Below are the maximum atomic spin moment, formation energy and volume per atom of 6 crystals of three elements. All values were calculated with OFR2 in VASP.

\begin{tabular}{lrrrr}
\hline
crystal & structure & max. spin moment of an atom (μB) & formation energy (eV/atom) & volume per atom (Å³) \\
\hline
MnNi6Sn & Fm-3m & 3.49 & -0.1177 & 11.7 \\
MnCo2Sn & Heusler & 3.23 & -0.1551 & 12.9 \\
MnInCo2 & Heusler & 3.02 & 0.0101 & 12.8 \\
MnCo2Pb & Heusler & 3.34 & 0.1858 & 13.6 \\
MnPt2Sn & Heusler & 3.92 & -0.3740 & 16.2 \\
MnAg2Sn & Heusler & 4.01 & 0.1615 & 17.9 \\
\hline
\end{tabular}

The lowest formation energy in the table belonged to MnPt2Sn (−0.3740 eV/atom), the highest to MnCo2Pb (0.1858 eV/atom). No clear relation between volume per atom and formation energy showed up in this table.